**Table of transverse speed of sound, band gap and bulk modulus for crystals of four elements**

For 9 crystals of four elements, transverse speed of sound, band gap and bulk modulus were computed using PBEsol in the unnamed code, and the results are collected below. Usually PBEsol gives band gaps below the measured ones. Not all of these crystals are known to be makeable. The calculations do not tell, and some exist only on paper.

| crystal | transverse speed of sound (km/s) | band gap (eV) | bulk modulus (GPa) |
|---|---|---|---|
| TaNb2CN2 (Amm2) | 4.45 | 0.0 | 327 |
| TiNb2CN2 (Amm2) | 4.84 | 0.0 | 293 |
| TiAlCoRu (F-43m) | 4.06 | 0.0 | 217 |
| Sc4AlInN6 (Cmmm) | 5.38 | 0.3 | 209 |
| ScAlIn2O6 (C2/m) | 3.85 | 1.6 | 179 |
| La2ScInO6 (P2_1/c) | 3.25 | 3.7 | 160 |
| ThLaPt4Si4 (Cmmm) | 2.00 | 0.0 | 159 |
| Mg2ZnCdO4 (P3m1) | 2.60 | 0.8 | 118 |
| Li3AlGa2O6 (Cm) | 3.32 | 1.2 | 88 |

Broadly, where the transverse speed of sound is higher, the bulk modulus is higher too. Sc4AlInN6 and TaNb2CN2 go against this: Sc4AlInN6 has the higher transverse speed of sound (5.38 km/s against 4.45 km/s), yet its bulk modulus is lower, 209 GPa against 327 GPa. Mean transverse speed of sound: 4.89 km/s for the 3 crystals that contain nitrogen, 3.18 km/s for all others.